The volume per atom, Debye temperature and band gap shown here for 10 crystals that contain aluminium were obtained by calculation, with r2SCAN+rVV10 as the method and VASP 6.6.1 as the program. The mean atomic mass comes straight from the formula and is not an outcome of the calculations.

| crystal | structure | volume per atom (Å³) | elastic Debye temperature (K) | mean atomic mass (u) | band gap (eV) |
|---|---|---|---|---|---|
| TiAlRu2 | Heusler | 13.810 | 488.4 | 69.2 | 0.0 |
| YAlIn2N4 | P2/m | 12.123 | 566.9 | 50.2 | 0.8 |
| TaAlRu2 | Heusler | 14.477 | 488.2 | 102.5 | 0.0 |
| YAlGa2N4 | P2/m | 10.515 | 643.0 | 38.9 | 1.4 |
| Sc2AlInN4 | Cmmm | 10.938 | 780.9 | 36.0 | 1.3 |
| AlRu2Mo | Heusler | 13.998 | 445.7 | 81.3 | 0.0 |
| Al3Ir | P-6m2 | 15.029 | 330.3 | 68.3 | 0.0 |
| AlGaTl2Se4 | I-42m | 25.934 | 181.9 | 102.7 | 0.8 |
| Al3SbAs2 | I-4m2 | 24.805 | 358.9 | 58.8 | 1.4 |
| AlGaSbP | Pmm2 | 24.298 | 354.3 | 62.4 | 0.5 |

The Debye temperature spans from 181.9 K for AlGaTl2Se4 up to 780.9 K for Sc2AlInN4. As a rule, though not a strict one, the crystals with a larger volume per atom are those with a lower Debye temperature. Al3SbAs2 does not fit this tendency: its volume per atom is larger than that of Al3Ir (24.805 Å³ against 15.029 Å³), yet its Debye temperature is higher (358.9 K against 330.3 K).

Whether all of these crystals can be made is not something such calculations reveal. Some of them exist only on paper.